Using GPAW 26.7.0 and PBE, we obtained the lattice parameter c, Drude plasma energy and density of 9 crystals of space group P3m1, listed in the table that follows.

\begin{tabular}{lrrr}
\hline
crystal & c (Å) & Drude plasma energy (eV) & density (g/cm³) \\
\hline
TaWC & 4.781 & 5.6 & 15.73 \\
TiWC & 4.833 & 1.6 & 10.68 \\
AlPtIr & 6.359 & 6.0 & 15.58 \\
AlCoPt & 6.114 & 4.9 & 11.44 \\
CrMoC & 4.465 & 5.4 & 7.88 \\
TaNbGe & 5.706 & 4.4 & 10.45 \\
ZrWGe & 5.828 & 3.6 & 10.20 \\
TaWN & 4.801 & 7.0 & 16.17 \\
AlCuPt & 6.151 & 6.8 & 10.95 \\
\hline
\end{tabular}

TaWN has the highest Drude plasma energy in the table, at 7.0 eV, and TiWC has the lowest Drude plasma energy, at 1.6 eV. The density and the Drude plasma energy largely go together in this set: a higher density usually comes with a higher Drude plasma energy. One departure concerns TiWC and CrMoC. With 10.68 g/cm³, TiWC has a higher density than CrMoC with 7.88 g/cm³, but its Drude plasma energy is lower: 1.6 eV compared with 5.4 eV.